### Calculated formation energies of crystals that contain indium

This section reports the formation energies of 6 crystals that contain indium. The values were calculated with VASP 6.6.1, using r2SCAN. No calculation is involved in the mean atomic mass, which is determined by the formula.

| crystal | structure | formation energy (eV/atom) | mean atomic mass (u) |
|---|---|---|---|
| Al5In2As6P | Cm | -0.562 | 60.36 |
| Sc4InN5 | C2/m | -1.742 | 36.47 |
| InCd2Pd | F-43m | -0.169 | 111.52 |
| Sc9InSn2B3 | P-3m1 | -0.641 | 52.62 |
| Ti2In5 | P4/mbm | -0.241 | 95.69 |
| AlInCu2O5 | P6_3/mmc | -1.646 | 38.77 |

Of the crystals listed, InCd2Pd has the highest formation energy, -0.169 eV/atom, and Sc4InN5 has the lowest formation energy, -1.742 eV/atom. Without exception, the order of the crystals by formation energy is identical to their order by mean atomic mass.